## Net spin moment per atom and Fermi velocity of crystals that contain silver

Below are net spin moment per atom and Fermi velocity of 12 crystals that contain silver. We calculated them with FLEUR at the PBEsol level.

| crystal | structure | net moment per atom (μB) | mean Fermi velocity (×10⁵ m/s) |
|---|---|---|---|
| GdAg | CsCl type | 3.6 | 3.98 |
| TbGaAg2 | Heusler | 1.5 | 1.33 |
| CoAg | R-3m | 0.8 | 3.28 |
| Co2CuAg | P2/m | 0.8 | 2.99 |
| Co2CuAg | Cm | 0.8 | 2.93 |
| CrAgTe2 | P-3m1 | 0.8 | 4.24 |
| ErYCdAg | F-43m | 0.6 | 0.72 |
| CoCuAg | Imm2 | 0.5 | 2.27 |
| CoCuAg2 | P4/mmm | 0.4 | 3.26 |
| AgRu | Cmmm | 0.2 | 3.68 |
| CoCuAgMo | F-43m | 0.2 | 1.91 |
| NiAg | CsCl type | 0.1 | 2.34 |

The table shows no clear link between net spin moment per atom and Fermi velocity. Of all entries, CrAgTe2 has the highest Fermi velocity, 4.24 ×10⁵ m/s. ErYCdAg has the lowest one, 0.72 ×10⁵ m/s.